A survey of substitution energy and distance to the site's neighbours in point defects in crystals that contain zinc

For 11 point defects in crystals that contain zinc, the substitution energy and distance to the site's neighbours were calculated with r2SCAN, using the unnamed code. The results are collected in the table that follows.

```
crystal,crystal structure,defect,substitution energy (eV),mean distance to neighbours (Å)
Zn2Al7,P-31m,"Cd-doped, cell of 27 atoms",0.5,2.871
ZnS,zinc blende,"Sn-doped, cell of 32 atoms",2.6,2.718
ZnCdSi2As4,I-4,"Tl-doped, cell of 40 atoms",1.7,2.716
ZnTe,wurtzite,"Au-doped, cell of 36 atoms",1.6,2.710
Cu2ZnSnS4,I-4,"Ca-doped, cell of 32 atoms",-1.9,2.658
Zn2SiGeAs4,I-4,"In-doped, cell of 32 atoms",0.4,2.589
ZnCu2SiS4,Pmn2_1,"Sb-doped, cell of 32 atoms",2.7,2.515
Cu2ZnSnSe4,I-42m,"Li-doped, cell of 32 atoms",-0.1,2.470
ZnAlNO,Pca2_1,"As-doped, cell of 32 atoms",3.9,2.291
Mg2ZnCdO4,Cm,"In-doped, cell of 32 atoms",0.5,2.206
InGaZnO4,R3m,"Si-doped, cell of 28 atoms",-0.6,1.759
```

Knowing the substitution energy of one of these crystals says little about its distance to the site's neighbours. Averaged over the 3 crystals that contain oxygen, the distance to the site's neighbours is 2.085 Å. For the remainder, the average is 2.656 Å. The largest distance to the site's neighbours in the table belongs to Cd-doped Zn2Al7 (2.871 Å), the smallest to Si-doped InGaZnO4 (1.759 Å). The defect energies apply to neutral defects, with atoms exchanged with the pure elements.